### Films that contain oxygen: electron affinity and minimum direct gap

This section treats 7 films that contain oxygen. The table gives their electron affinity and minimum direct gap, each computed with optB88-vdW in CP2K. All structures enter these calculations after a prior relaxation with PBEsol.

| crystal | crystal structure | film | electron affinity (eV) | minimum direct gap (eV) |
|---|---|---|---|---|
| HfO2(100) | – | 7 Å, O at the surface | 2.31 | 3.8 |
| Al2O3(010) | Pbcn | 4.8 Å | 4.16 | 2.4 |
| Bi2O3(001) | P-42_1c | 8.3 Å | 4.76 | 1.9 |
| HfTiO4(010) | Pc | 15.8 Å | 5.09 | 3.3 |
| HfTeO(11-20) | P3m1 | 3.5 Å | 3.88 | 2.1 |
| MgCd3O4(010) | Amm2 | 13.0 Å | 5.22 | 0.5 |
| Al2Si2O7(001) | C2/c | 13.2 Å | 2.25 | 4.9 |

- On the whole, the electron affinity falls as the minimum direct gap rises, although the trend admits exceptions.
- HfTiO4(010) and HfTeO(11-20) depart from the trend. With a minimum direct gap of 3.3 eV, HfTiO4(010) exceeds HfTeO(11-20) (2.1 eV), yet the electron affinity of HfTiO4(010), 5.09 eV, is larger than that of HfTeO(11-20), 3.88 eV.
- The minimum direct gap spans a range from 0.5 eV for MgCd3O4(010) to 4.9 eV for Al2Si2O7(001).